Calculated band gap, density and mean nearest-neighbour distance for crystals of space group Imm2 that contain phosphorus

The band gap, density and mean nearest-neighbour distance of 13 crystals of space group Imm2 that contain phosphorus were calculated with rev-vdW-DF2 in CP2K 2026.2 and are gathered in the table that follows.

<table>
<tr><th>crystal</th><th>band gap (eV)</th><th>density (g/cm³)</th><th>mean nearest-neighbour distance (Å)</th></tr>
<tr><td>Al3SbAsP</td><td>1.2</td><td>3.47</td><td>2.489</td></tr>
<tr><td>P3N5</td><td>2.6</td><td>3.59</td><td>1.681</td></tr>
<tr><td>Al2GaAs2P</td><td>1.5</td><td>3.72</td><td>2.416</td></tr>
<tr><td>B3AsP2</td><td>1.2</td><td>3.77</td><td>1.979</td></tr>
<tr><td>Ga2InP3</td><td>0.9</td><td>4.26</td><td>2.411</td></tr>
<tr><td>AlIn4AsP4</td><td>0.5</td><td>4.41</td><td>2.539</td></tr>
<tr><td>GaIn2P3</td><td>0.5</td><td>4.44</td><td>2.451</td></tr>
<tr><td>B3As2P</td><td>1.2</td><td>4.47</td><td>2.004</td></tr>
<tr><td>AlIn2As2P</td><td>0.3</td><td>4.61</td><td>2.501</td></tr>
<tr><td>Ga3SbAsP</td><td>0.0</td><td>4.87</td><td>2.496</td></tr>
<tr><td>In3SbAsP</td><td>0.0</td><td>5.15</td><td>2.683</td></tr>
<tr><td>TaNbP2</td><td>0.0</td><td>8.75</td><td>2.537</td></tr>
<tr><td>TaNbAsP</td><td>0.0</td><td>9.39</td><td>2.566</td></tr>
</table>

The mean nearest-neighbour distance ranges from 1.681 Å for P3N5 to 2.683 Å for In3SbAsP. As a rule, though with exceptions, a crystal whose mean nearest-neighbour distance is larger has a smaller band gap. Compare AlIn4AsP4 with Ga3SbAsP. The former has the larger mean nearest-neighbour distance, 2.539 Å against 2.496 Å, but its band gap is larger, 0.5 eV against 0.0 eV.